Below are the calculated volume per atom, static permittivity, electronic permittivity and minimum optical phonon frequency of 6 crystals of three elements. The calculations used PBE as implemented in the unnamed code.

```
crystal                    volume per atom (Å³)  static relative permittivity  electronic relative permittivity  min. optical phonon at Γ (cm⁻¹)
MgGeP2 (Pna2_1)                            22.7                            12                               9.4                               77
Zn2SeS (P-4m2)                             21.8                            10                               6.6                               78
RbZnF3 (cubic perovskite)                  14.7                             9                               2.5                              111
HfSnO4 (Cmmm)                              12.7                            19                               4.6                              114
HfPtSi (half-Heusler)                      19.0                            19                              15.6                              177
Mg2TiO4 (spinel)                           10.8                            11                               3.8                              193
```

Of all the entries, MgGeP2 reaches the largest volume per atom and Mg2TiO4 the smallest, with 22.7 Å³ and 10.8 Å³ respectively. On the whole, minimum optical phonon frequency and volume per atom move in opposite directions here: where the minimum optical phonon frequency is higher, the volume per atom is mostly smaller. The tendency does not hold for HfPtSi and RbZnF3. Although the minimum optical phonon frequency of HfPtSi is higher (177 cm⁻¹ compared with 111 cm⁻¹), its volume per atom of 19.0 Å³ is larger than the 14.7 Å³ of RbZnF3.